Iridium-doped crystals: computed distance to the site's neighbours and change in volume per atom

The following table holds the distance to the site's neighbours and change in volume per atom of 7 iridium-doped crystals. All values come from calculations with PET-OMat-S in UPET 0.3.1.

\begin{tabular}{lrrrr}
\hline
crystal & crystal structure & defect & mean distance to neighbours (Å) & change in volume (\%) \\
\hline
AgPt3 & Cu3Au type & Ir-doped, cell of 32 atoms & 2.81 & -0.201 \\
Li2GaRh & F-43m & Ir-doped, cell of 32 atoms & 2.60 & -0.027 \\
AlRu & CsCl type & Ir-doped, cell of 32 atoms & 2.61 & -0.023 \\
KPt2Se3 & R-3m & Ir-doped, cell of 24 atoms & 2.53 & -0.010 \\
SrRu2O6 & P-31m & Ir-doped, cell of 27 atoms & 1.97 & 0.492 \\
FeNi3 & Cu3Au type & Ir-doped, cell of 32 atoms & 2.54 & 1.442 \\
AlFeCo2 & Heusler & Ir-doped, cell of 32 atoms & 2.53 & 1.523 \\
\hline
\end{tabular}

The largest value of the distance to the site's neighbours belongs to Ir-doped AgPt3 (2.81 Å) and the smallest to Ir-doped SrRu2O6 (1.97 Å). The distance to the site's neighbours and the change in volume per atom tend to run in opposite directions: where the distance to the site's neighbours is larger, the change in volume per atom is usually smaller. A comparison of Ir-doped FeNi3 and Ir-doped KPt2Se3 runs against this tendency. Ir-doped FeNi3 has the larger distance to the site's neighbours of the two (2.54 Å against 2.53 Å), while its change in volume per atom (1.442 %) is larger than that of Ir-doped KPt2Se3 (-0.010 %). Close values of the distance to the site's neighbours (2.53 Å for Ir-doped KPt2Se3, 2.54 Å for Ir-doped FeNi3) do not bring close values of the change in volume per atom, which are -0.010 % and 1.442 %.